The table below lists the volume per atom, lattice parameter b and effective hole mass of 6 crystals of space group C222 that contain phosphorus, all calculated with PBEsol in the unnamed plane-wave code.

| crystal | volume per atom (Å³) | b (Å) | hole mass (mₑ) |
|---|---|---|---|
| Al2Ga4As5P | 22.28 | 16.8807 | 0.150 |
| AlGa2In3P6 | 22.68 | 16.9422 | 0.192 |
| AlGa5P6 | 20.17 | 16.3324 | 0.228 |
| AlGaInP3 | 21.88 | 16.8346 | 0.239 |
| Al5InP6 | 21.18 | 16.5918 | 0.365 |
| Al2Ga4P3N3 | 15.03 | 14.5854 | 0.493 |

The lattice parameter b ranges from 14.5854 Å for Al2Ga4P3N3 up to 16.9422 Å for AlGa2In3P6. If we sort the crystals by lattice parameter b, they stand in exactly the same order as when we sort them by volume per atom, without a single exception.